The minimum direct gap, mean nearest-neighbour distance and density of crystals of three elements

The following table gives calculated minimum direct gap, mean nearest-neighbour distance and density for 16 crystals of three elements. The calculations used PBEsol as implemented in VASP.

```
crystal	structure	minimum direct gap (eV)	mean nearest-neighbour distance (Å)	density (g/cm³)
LiTlO2	I4_1/amd	1.389	2.25	8.473
SnPbO3	R32	1.403	2.16	8.356
NbTlC2	P6_3mc	0.452	2.08	8.258
Pb3Se2S	P-3m1	0.176	3.00	8.180
LiTaO3	P6_322	3.334	2.01	8.005
Pb3IF5	Cmc2_1	3.577	2.49	7.905
HfWO5	Pmm2	0.210	1.89	7.481
HfGeO4	C2/m	3.744	1.84	6.875
GeSn5N8	Pm	0.272	1.98	5.911
ScGa2N3	I-4m2	2.388	1.98	5.092
ScAgS2	R3m	1.807	2.48	4.490
AlAgS2	R-3m	2.189	2.35	4.289
Sr2SbCl	P3m1	1.229	3.03	3.582
Zr3TiS8	Pmm2	1.065	2.42	3.473
CaSnF6	Fm-3m	5.563	2.01	3.019
Mg4AsCl5	P-62m	2.482	2.52	2.332
```

Across the table, the mean nearest-neighbour distance and the density vary without a recognizable connection.